### Log entry: mean nearest-neighbour distance, density and formation energy of crystals of space group Pm

I calculated the mean nearest-neighbour distance, density and formation energy of 14 crystals of space group Pm with PBEsol in VASP, and the table below lists the results. The mean atomic mass is fixed by the formula, so it is not part of the calculated results.

```
crystal          mean nearest-neighbour distance (Å)  density (g/cm³)  formation energy (eV/atom)  mean atomic mass (u)
Co6PdIr3                                        2.50            14.10                       0.101                 103.7
NiAg2Sn                                         2.69            10.01                       0.007                  98.3
TaNbW2O8                                        1.99             9.39                      -2.298                  64.1
MgHg3O4                                         2.11             8.96                      -0.830                  86.3
Zr4HfVN6                                        2.21             8.36                      -1.802                  56.5
Ni5PtSi4Ge2                                     2.35             8.35                      -0.451                  62.2
Co3IrSi4                                        2.28             8.34                      -0.652                  60.2
Zr2HfNiSi4                                      2.48             6.84                      -0.682                  66.5
La2Y2N3F3                                       2.33             5.84                      -2.583                  55.5
GaInSbAs                                        2.56             5.57                      -0.140                  95.3
TiCrPC                                          2.10             5.28                      -0.587                  35.7
Al3Ga2In5Sb6As4                                 2.61             5.19                      -0.137                  91.2
Mg3Ni4Si3                                       2.38             4.65                      -0.426                  39.2
Si3C3N8                                         1.53             3.37                      -0.265                  16.6
```

NiAg2Sn has the largest mean nearest-neighbour distance in the table (2.69 Å), and Si3C3N8 has the smallest mean nearest-neighbour distance (1.53 Å). Where the mean atomic mass is higher, the mean nearest-neighbour distance is usually larger too. The rule is not strict. One exception is TaNbW2O8: its mean atomic mass is higher than that of Mg3Ni4Si3 (64.1 u against 39.2 u), yet its mean nearest-neighbour distance is smaller (1.99 Å against 2.38 Å). MgHg3O4 and Ni5PtSi4Ge2 also go against the trend. MgHg3O4 has the higher mean atomic mass of the two (86.3 u against 62.2 u), but its mean nearest-neighbour distance is smaller than that of Ni5PtSi4Ge2 (2.11 Å against 2.35 Å).